# Calculated density and mean nearest-neighbour distance for crystals of space group P3m1 that contain nitrogen

Below, the density and mean nearest-neighbour distance of 9 crystals of space group P3m1 that contain nitrogen are shown. These values were obtained from LDA calculations in CP2K 2026.2.

```
crystal    density (g/cm³)  mean nearest-neighbour distance (Å)
GaIn5N6                6.9                               2.0904
Sb4IN                  6.9                               2.7506
Ga2InSbN2              6.4                               2.1087
GaBSbN                 5.7                               2.1681
Ga4PN3                 5.6                               1.9860
AlGa3PN3               4.9                               1.9649
Sc2InN3                4.8                               2.0811
YAl4BN6                3.9                               1.8232
Sc3BN4                 3.5                               1.8714
```

A mean density of 4.4 g/cm³ is obtained for the 3 crystals that contain boron. The remaining crystals give 5.9 g/cm³. The density and the mean nearest-neighbour distance tend to rise together. A higher density is mostly found with a larger mean nearest-neighbour distance. One exception is GaIn5N6 compared with GaBSbN: GaIn5N6 has the higher density of the two (6.9 g/cm³ against 5.7 g/cm³), yet its mean nearest-neighbour distance is smaller (2.0904 Å against 2.1681 Å). The volumes from LDA are usually slightly too small compared with measured values. This makes the densities slightly too high. It cannot be concluded from calculations of this kind that every crystal listed can be made. Some of them exist only on paper.